Crystals that contain niobium: Fermi velocity, density, volume per atom and density of states near the Fermi level

The table below lists Fermi velocity, density, volume per atom and density of states near the Fermi level for 7 crystals that contain niobium, calculated with rMS-RPBEl in VASP 6.6.1.

```
crystal	mean Fermi velocity (×10⁵ m/s)	density (g/cm³)	volume per atom (Å³)	DOS within 0.2 eV of the Fermi level (states/eV per atom)
ZrNbN2 (P4/mmm)	8.4	7.7	11.4	0.44
NbSi2 (I4/mmm)	7.0	5.6	14.7	0.30
NbS (NiAs type)	5.7	6.7	15.5	0.65
NbW (Cmmm)	7.4	13.8	16.6	0.63
NbAu2 (P6/mmm)	6.3	15.9	16.9	0.32
NbSe (NiAs type)	5.1	8.1	17.6	0.73
NbTe (NiAs type)	4.7	8.7	21.1	0.72
```

Among these crystals the Fermi velocity is highest for ZrNbN2 (8.4 ×10⁵ m/s) and lowest for NbTe (4.7 ×10⁵ m/s). A larger volume per atom mostly goes together with a lower Fermi velocity in this table.

Against the tendency, NbW shows a larger volume per atom than NbSi2 (16.6 Å³ against 14.7 Å³) together with a higher Fermi velocity (7.4 ×10⁵ m/s against 7.0 ×10⁵ m/s). Along NbS 5.7 ×10⁵ m/s, NbSe 5.1 ×10⁵ m/s, NbTe 4.7 ×10⁵ m/s, where a single element moves down its group, the Fermi velocity decreases from each member to the next.